# Calculated maximum atomic spin moment and density of states near the Fermi level of point defects in crystals that contain iron

In this example we look at 11 point defects in crystals that contain iron. For each of them the table gives the maximum atomic spin moment and density of states near the Fermi level, all calculated with PBE using GPAW. For these calculations we started from crystal structures that had been relaxed with PBEsol.

```
crystal      crystal structure                                            defect  max. spin moment of an atom (μB)  DOS within 0.4 eV of the Fermi level (states/eV per atom)
FeNiPdPt                  Pmmm                                            25% Co                              3.03                                                      0.823
Fe2Co2Ni7Pt               Pmm2                                          14.3% Cu                              2.82                                                      0.988
Fe9Co7                   Pm-3m                                          11.1% Ru                              2.76                                                      0.784
Fe3PdN                   Pm-3m                                             25% O                              2.59                                                      0.872
Fe3Sn                    Fm-3m               Fe-on-Sn antisite, cell of 32 atoms                              2.55                                                      0.868
FeCo4Ni                   P3m1  6.25% Ga, +1% biaxial strain in the (0001) plane                              2.36                                                      1.077
Fe2P                     P-62m                                          16.7% Ni                              2.05                                                      0.764
YScFe4                   F-43m                       Y vacancy, cell of 23 atoms                              1.82                                                      1.015
AlInFe6C2                Fm-3m                                          8.33% Hf                              1.70                                                      0.960
TaFe2              cubic Laves                        Nb-doped, cell of 24 atoms                              1.30                                                      1.230
LiFeAs                  P4/nmm                      Li vacancy, cell of 23 atoms                              0.83                                                      0.624
```

For these crystals, the maximum atomic spin moment varies without any clear link to the density of states near the Fermi level. If we sort the table by maximum atomic spin moment, FeNiPdPt with 25% Co comes out on top with 3.03 μB, and the Li vacancy in LiFeAs sits at the bottom with 0.83 μB.